# A table of computed distance to the site's neighbours, change in volume per atom and substitution energy for point defects in crystals that contain oxygen

The table lists 6 point defects in crystals that contain oxygen with their distance to the site's neighbours, change in volume per atom and substitution energy. We calculated these values with SevenNet-l3i5, using SevenNet 0.13.0.

```
crystal    crystal structure                      defect  mean distance to neighbours (Å)  change in volume (%)  substitution energy (eV)
ScTaO4                  C2/c  La-doped, cell of 24 atoms                            2.448                  5.67                     0.011
ZrHf3O8                 P2/m   F-doped, cell of 24 atoms                            2.280                  1.05                     0.562
Al3GaO6                   Cm   N-doped, cell of 30 atoms                            1.936                  0.60                     5.184
CsOs2O6                Fd-3m   N-doped, cell of 36 atoms                            1.787                 −0.07                     2.409
BaSrTi2O6               I4mm   F-doped, cell of 40 atoms                            2.206                 −0.16                    −0.899
Mg3Zn2O5                R-3m   P-doped, cell of 40 atoms                            2.302                  3.73                     5.527
```

Among these crystals, the change in volume per atom is largest for La-doped ScTaO4 (5.67 %). It is smallest for F-doped BaSrTi2O6 (−0.16 %). We observe a positive trend between the change in volume per atom and the distance to the site's neighbours. Exceptions may occur. The trend does not hold for N-doped Al3GaO6 and F-doped BaSrTi2O6. N-doped Al3GaO6 has a change in volume per atom of 0.60 %, which is larger than the −0.16 % of F-doped BaSrTi2O6. Its distance to the site's neighbours of 1.936 Å is still smaller than the 2.206 Å of F-doped BaSrTi2O6.

Each defect is neutral. Its energy is computed for atoms exchanged with the pure elements.